The table lists the band gap and refractive index of 6 crystals of three elements, calculated with PBEsol in VASP.

| crystal | band gap (eV) | long-wavelength refractive index |
|---|---|---|
| CsMgF3 (cubic perovskite) | 6.88 | 1.579 |
| K2BrCl (R-3m) | 4.50 | 1.584 |
| K7NaSe4 (P-43m) | 2.03 | 1.856 |
| Mg2TeSe (Cm) | 1.99 | 2.292 |
| Sr2TeSe (P4/mmm) | 1.71 | 2.421 |
| NaNbO3 (Pnma) | 2.02 | 2.506 |

CsMgF3 has the largest band gap in the table, 6.88 eV. Sr2TeSe has the smallest band gap, 1.71 eV. As a tendency, the refractive index is lower where the band gap is larger. An exception: NaNbO3 has a larger band gap than Mg2TeSe (2.02 eV against 1.99 eV), and still its refractive index of 2.506 is higher than that of Mg2TeSe, 2.292. K7NaSe4 and NaNbO3 have nearly the same band gap (2.03 eV and 2.02 eV), but their refractive index differs clearly: 1.856 against 2.506. Those that contain selenium, 3 in all, average 1.91 eV in band gap. The remaining crystals average 4.47 eV.